**How crystals that contain sodium compare in elastic constant C12, elastic constant C44, Young's modulus and maximum zone-centre phonon frequency without LO shift**

For 7 crystals that contain sodium, we calculated the elastic constant C12, elastic constant C44, Young's modulus and maximum zone-centre phonon frequency without LO shift. The calculations used SevenNet-l3i5 and were carried out in SevenNet. Computing a crystal's properties does not show that it can be made. Several of these crystals exist only on paper.

```
crystal             C12 (GPa)  C44 (GPa)  Young's modulus (GPa)  max. phonon at Γ, no LO shift (cm⁻¹)
Na3CaLuSe4 (P-43m)      23.47         11                     30                                243.82
Na3Ga2In3N6 (P-6)       47.35         32                     81                                562.53
NaLaTa2O6 (P4/mmm)      99.07         31                    159                                674.78
Na2CuO2 (I4/mmm)        24.73         16                     58                                738.49
Na2TaSbO6 (R-3)         78.16         60                    191                                863.88
Na2TaNbO6 (R3)          71.32         42                    134                                891.95
Na2TaNbO6 (Fm-3m)       72.20         67                    251                                917.09
```

In most cases, the crystals with the higher Young's modulus also show the higher elastic constant C44. Compare NaLaTa2O6 with Na3Ga2In3N6. The Young's modulus is 159 GPa for NaLaTa2O6 and 81 GPa for Na3Ga2In3N6. The elastic constant C44 is 31 GPa for NaLaTa2O6 and 32 GPa for Na3Ga2In3N6. So NaLaTa2O6 has the higher Young's modulus but the lower elastic constant C44. On average, the Young's modulus is 184 GPa for the 4 crystals that contain tantalum. For the rest, it is 56 GPa.